Calculated volume per atom, density and formation energy are given for 12 crystals of two elements. The calculations were done with r2SCAN in VASP. No calculation gives the mean atomic mass. It is read from the formula.

```
crystal   structure  mean atomic mass (u)  volume per atom (Å³)  density (g/cm³)  formation energy (eV/atom)
W2B          I4/mcm                 126.2                 12.30             17.0                       -0.26
CoPt      NiAs type                 127.0                 13.41             15.7                       -0.07
TiW3           Ama2                 149.8                 16.16             15.4                        0.07
Cr3Pt         Pm-3n                  87.8                 12.41             11.7                        0.22
InBi           P2/m                 161.9                 30.08              8.9                        0.03
Co3C           R-3c                  47.2                  9.65              8.1                        0.20
SiPb2          Imm2                 147.5                 33.51              7.3                        0.35
SrIn3    Cu3Au type                 108.0                 28.19              6.4                       -0.38
SiSn           C222                  73.4                 21.60              5.6                        0.43
Mg3Sb2        Pn-3m                  63.3                 29.00              3.6                       -0.38
Si7C             R3                  26.1                 15.86              2.7                        0.31
SiS2          I-42d                  30.7                 22.28              2.3                       -0.76
```

- At the top of the range in density stands W2B, with 17.0 g/cm³. At the bottom stands SiS2, with 2.3 g/cm³.
- When the crystals are compared, a higher mean atomic mass is usually matched by a higher density.
- InBi is an exception. Its mean atomic mass is higher than that of W2B (161.9 u against 126.2 u). Yet its density, 8.9 g/cm³, is lower than that of W2B, 17.0 g/cm³.
- In InBi, the atoms are heavier on average than in W2B. They also take up more room, with 30.08 Å³ per atom against 12.30 Å³. Because density is mean atomic mass divided by volume per atom, this larger volume makes InBi the less dense of the two.
- A close pair in mean atomic mass is formed by TiW3 and SiPb2, with 149.8 u and 147.5 u. In density they are clearly apart: 15.4 g/cm³ and 7.3 g/cm³.